This entry collects the work function and density of states near the Fermi level of 12 films that contain tantalum. All values come from AM05 calculations run in SIESTA. Before these calculations, each structure was relaxed with PBEsol.

```
crystal,crystal structure,film,work function (eV),DOS within 0.2 eV of the Fermi level (states/eV per atom)
TaN(10-10),P-62m,16.4 Å,3.893,0.2
TiTaSi3Ge(100),C2,4.2 Å,4.196,0.4
TiTaC2(110),P4/mmm,4.4 Å,3.442,0.4
TaNbN(11-20),P3m1,4.6 Å,3.044,0.7
Ta2AsP(11-20),P-6m2,5.0 Å,4.312,0.5
Zr3Ta5Al2N5(100),–,"8 Å, Al at the surface",3.956,0.5
TaGe2(0001),P6_222,4.5 Å,4.094,0.6
Ta2WSi6(001),C222,6.5 Å,3.923,0.8
TaNb(010),Cmmm,9.3 Å,4.205,1.3
Ta2WMo2(100),C2/m,6.5 Å,3.557,1.2
TiTaSi4(110),F222,6.2 Å,3.990,0.6
ZrTaN(100),–,"8 Å, Zr at the surface",3.313,0.8
```

Whatever the density of states near the Fermi level, the work function varies without any evident dependence on it in this set. Separating out the 4 crystals that contain nitrogen gives a mean work function of 3.551 eV for that group and 3.965 eV for the remainder. Of the crystals in the table, Ta2AsP(11-20) has the largest work function, at 4.312 eV, and TaNbN(11-20) has the smallest, at 3.044 eV.